## Crystals that contain barium: computed density and band gap

The table lists density and band gap for 8 crystals that contain barium, calculated at the LDA level with SIESTA. Measured volumes are usually slightly larger than those from LDA, so the calculated densities come out slightly high. Some of these crystals exist only on paper. Calculations of this kind leave open whether they can be made.

```
crystal     structure  density (g/cm³)  band gap (eV)
BaSrZr2O6        Imm2             6.02          3.455
Ba2ZrMoO6       Fm-3m             6.89          0.000
BaSrPb2O6        P4mm             7.82          0.000
BaSrZrNbO6       P4mm             6.20          0.000
Ba3SO2         I4/mmm             5.38          1.687
BaSb2O6         P-31m             5.63          2.724
BaNi2As2       I4/mmm             7.16          0.000
BaRh2B2        I4/mmm             7.30          0.000
```

- Crystals with a larger band gap mostly have a lower density, though not without exception.
- BaSrZr2O6 and Ba3SO2 go against this tendency: BaSrZr2O6 has the larger band gap (3.455 eV against 1.687 eV), yet its density is higher (6.02 g/cm³ against 5.38 g/cm³).
- BaSrPb2O6 has the highest density in the table (7.82 g/cm³), and Ba3SO2 has the lowest density (5.38 g/cm³).